The table below lists 12 crystals that contain aluminium with their minimum direct gap, Young's modulus and elastic constant C11, all of them calculated with PBE+D4 in CP2K.

| crystal | minimum direct gap (eV) | Young's modulus (GPa) | C11 (GPa) |
|---|---|---|---|
| Al2SbAs (P3m1) | 0.3 | 85.29 | 109.9 |
| Al2SbP (P-4m2) | 0.6 | 95.33 | 127.1 |
| Al2InAs3 (P3m1) | 0.8 | 88.96 | 118.7 |
| Al2SbAs (P-4m2) | 0.8 | 88.74 | 116.4 |
| Al4BiSb3 (P-4m2) | 1.1 | 73.45 | 96.0 |
| Al2GaAs3 (P3m1) | 1.1 | 105.02 | 135.7 |
| Al3SbAs2 (I-4m2) | 1.2 | 92.53 | 122.1 |
| Al3BAs4 (P-43m) | 1.2 | 126.24 | 129.7 |
| Al3AsP2 (I-4m2) | 1.9 | 116.73 | 154.1 |
| Al2AsP (R3m) | 2.2 | 113.60 | 148.8 |
| AlP (wurtzite) | 2.5 | 120.04 | 157.2 |
| Al3BN4 (P-43m) | 3.4 | 370.78 | 349.0 |

- The minimum direct gap and the elastic constant C11 go the same way on the whole, in that the larger the one, the higher the other, as a rule rather than without fail.
- Compare Al4BiSb3 with Al2SbP. The minimum direct gap is larger for Al4BiSb3 (1.1 eV against 0.6 eV), but the elastic constant C11 of Al4BiSb3 is lower (96.0 GPa against 127.1 GPa).
- Averaged over the 5 crystals that contain antimony, the minimum direct gap is 0.8 eV. For the remaining ones it is 1.9 eV.